Calculated density of states near the Fermi level and Fermi velocity of crystals of two elements

Here we compare 9 crystals of two elements in terms of their density of states near the Fermi level and Fermi velocity. The values were computed with r2SCAN+SOC, using VASP 6.6.1. All structures were first relaxed with PBE and then used as they were. The mean atomic mass column needs no calculation, since it is fixed by the formula of each crystal.

```
crystal,mean atomic mass (u),DOS within 0.2 eV of the Fermi level (states/eV per atom),mean Fermi velocity (×10⁵ m/s)
NbN (NiAs type),53.46,0.183,4.54
NbN (zinc blende),53.46,0.656,3.80
NbN (rock salt),53.46,0.447,8.60
GeSn (Fmmm),95.67,0.351,9.35
HfN (rock salt),96.25,0.298,10.89
HfN (WC type),96.25,0.745,3.47
HfN (zinc blende),96.25,0.307,7.72
HfN (wurtzite),96.25,0.676,3.89
WC (zinc blende),97.93,0.520,3.96
```

The Fermi velocity and the density of states near the Fermi level broadly run against each other: where the Fermi velocity is higher, the density of states near the Fermi level is usually lower. The tendency breaks down for GeSn and NbN (NiAs type): GeSn has the higher Fermi velocity of the two (9.35 ×10⁵ m/s against 4.54 ×10⁵ m/s), yet its density of states near the Fermi level (0.351 states/eV per atom) is higher than that of NbN (NiAs type) (0.183 states/eV per atom). The density of states near the Fermi level is highest for HfN (WC type) (0.745 states/eV per atom) and lowest for NbN (NiAs type) (0.183 states/eV per atom).